This table holds calculated outward shift of the neighbours and gap between filled and empty levels for 10 point defects in crystals that contain selenium. The calculations used LDA and were run in the unnamed plane-wave code.

\begin{tabular}{lrrrr}
\hline
crystal & crystal structure & defect & mean outward shift of neighbours (Å) & gap between filled and empty levels (eV) \\
\hline
Mg3Cd5Te6Se2 & R3m & Mg-on-Cd antisite (site 2 of 5), cell of 48 atoms & -0.021 & 0.6 \\
Hg8Te2Se3S3 & P3m1 & Se-on-S antisite (site 1 of 3), cell of 48 atoms & 0.090 & 0.0 \\
Cd2HgSeS2 & Cm & S vacancy (next to 3 Cd and 1 Hg), cell of 35 atoms & -0.346 & 1.0 \\
SnPbSeS & – & Sn-on-Pb antisite, sheet, cell of 36 atoms & -0.042 & 1.1 \\
Bi3Sb3Te5Se4 & – & Se vacancy (next to 2 Bi and 4 Sb), sheet, cell of 29 atoms & -0.122 & 0.0 \\
In4SeS5 & C2 & S-on-Se antisite, cell of 40 atoms & -0.068 & 0.2 \\
CaSeS & Cc & Se vacancy, cell of 23 atoms & -0.140 & 0.8 \\
AlGaCu2Se4 & I-4 & Al vacancy, cell of 39 atoms & -0.193 & 0.0 \\
GeSnSeS3 & C2/m & S vacancy (next to 2 Ge and 1 Sn), cell of 23 atoms & 0.097 & 0.3 \\
ZnCu2GeSe4 & I-4 & Cu-on-Ge antisite, cell of 32 atoms & -0.071 & 0.0 \\
\hline
\end{tabular}

Of the crystals in the table, the S vacancy in GeSnSeS3 has the largest outward shift of the neighbours, at 0.097 Å, and the S vacancy in Cd2HgSeS2 has the smallest outward shift of the neighbours, at -0.346 Å. Knowing the outward shift of the neighbours of a crystal in this set says little about its gap between filled and empty levels.